**Point defects in crystals that contain aluminium: change in volume per atom and distance to the site's neighbours**

This memo covers 12 point defects in crystals that contain aluminium. Their change in volume per atom and distance to the site's neighbours were calculated with MACE using MACE-MPA-0, and the results are tabulated below.

| crystal | crystal structure | defect | change in volume (%) | mean distance to neighbours (Å) |
|---|---|---|---|---|
| AlBN2 | P3m1 | Si-doped, cell of 36 atoms | 2.254 | 1.73 |
| AlF3 | ReO3 type | 25% Zn | 10.071 | 2.00 |
| Al3GaO6 | R3 | 8.33% Sn | 3.121 | 2.08 |
| Al3GaIn2N6 | Cm | Sn-doped, cell of 36 atoms | 2.405 | 2.08 |
| ScAl2InO6 | P-3m1 | Cl-doped, cell of 40 atoms | 3.275 | 2.24 |
| AlInCdO4 | R3m | Cl-doped, cell of 28 atoms | 3.252 | 2.43 |
| AlNiCu | P3m1 | 11.1% Ge | 0.401 | 2.62 |
| Al5GaSb2P4 | Cm | 20% Mg | 1.559 | 2.66 |
| ScAlAs2 | R-3m | 7.14% S | -0.529 | 2.70 |
| AlInBiAs | P3m1 | Ga-doped, cell of 36 atoms | 0.021 | 2.70 |
| AlPt3 | P4/mbm | Ga-doped, cell of 32 atoms | 0.172 | 2.71 |
| Al7Si | P4/mmm | Sn-doped, cell of 64 atoms | 1.520 | 2.93 |

The data suggest that the change in volume per atom is generally smaller for crystals with a larger distance to the site's neighbours. This does not hold for every pair. Cl-doped ScAl2InO6 has the larger distance to the site's neighbours (2.24 Å against 1.73 Å for Si-doped AlBN2), yet its change in volume per atom is larger: 3.275 % against 2.254 %. At the top of the range for change in volume per atom is AlF3 with 25% Zn, with 10.071 %. At the bottom is ScAlAs2 with 7.14% S, with -0.529 %.